The band gaps reported here for 10 crystals that contain germanium are calculated values. They were obtained with SIESTA 5.4.2, using optB88-vdW. The mean atomic mass is given for reference and is derived from the chemical formula alone.

| crystal | band gap (eV) | mean atomic mass (u) |
|---|---|---|
| Pt2SiGe (P2_1/m) | 0.00 | 122.7 |
| GePb4C3 (Cm) | 0.00 | 117.2 |
| GeSn4C3 (P3m1) | 0.00 | 72.9 |
| HfTiSiGe (P2_1/m) | 0.00 | 81.8 |
| TiNiGePb (Pmn2_1) | 0.00 | 96.6 |
| GeBiSbSe4 (Cm) | 0.37 | 102.8 |
| Hf3Ge3N8 (Imm2) | 0.55 | 61.8 |
| Ge2SeS (Pmn2_1) | 1.02 | 64.1 |
| Hf3Ge3N8 (Pm) | 1.44 | 61.8 |
| ZrHfGe2O6 (Pmm2) | 1.53 | 51.1 |

Where the band gap is larger, the mean atomic mass is mostly lower. This trend is not followed by GeBiSbSe4 and GeSn4C3. For GeBiSbSe4, the band gap is 0.37 eV and the mean atomic mass is 102.8 u, while for GeSn4C3 they are 0.00 eV and 72.9 u. Thus the band gap of GeBiSbSe4 is larger, but its mean atomic mass is higher. A mean band gap of 0.88 eV is obtained for the 4 crystals that contain hafnium, compared with 0.23 eV for the rest.